We calculated the change in volume per atom and density of states near the Fermi level of 11 point defects in crystals that contain molybdenum with PBEsol, using VASP. The table shows the results.

| crystal | crystal structure | defect | change in volume (%) | DOS within 0.4 eV of the Fermi level (states/eV per atom) |
|---|---|---|---|---|
| ZrMo2 | cubic Laves | Ni-doped, cell of 24 atoms | -1.29 | 0.768 |
| HfMo2 | cubic Laves | Zn-doped, cell of 24 atoms | -0.49 | 0.697 |
| W5Mo3 | C2/m | 16.7% Re | -0.36 | 0.557 |
| WMo | CsCl type | 6.25% Nb | 0.36 | 0.533 |
| Pt2MoSi3 | Pmc2_1 | Al-doped, cell of 24 atoms | 0.43 | 0.200 |
| PtWMo2 | Amm2 | Ta-doped, cell of 32 atoms | 0.48 | 0.833 |
| W3Mo | Cmmm | 4.17% Zr | 0.67 | 0.476 |
| Ti2WMoSi4 | Pmm2 | Hf-doped, cell of 32 atoms | 1.32 | 0.452 |
| TiMo3C2N2 | P-3m1 | Ge-doped, cell of 32 atoms | 3.57 | 0.358 |
| MoGe2 | Pnma | 12.5% Sb | 3.68 | 0.226 |
| Mo2Si3Ge | Amm2 | 16.7% In | 5.49 | 0.268 |

The largest change in volume per atom belongs to Mo2Si3Ge with 16.7% In, at 5.49 %, while Ni-doped ZrMo2 has the smallest, at -1.29 %. The change in volume per atom and the density of states near the Fermi level tend to move in opposite directions: a larger change in volume per atom usually goes with a lower density of states near the Fermi level. Compared with W5Mo3 with 16.7% Re, Ta-doped PtWMo2 has a larger change in volume per atom (0.48 % against -0.36 %) but a higher density of states near the Fermi level (0.833 states/eV per atom against 0.557 states/eV per atom), which runs against the trend.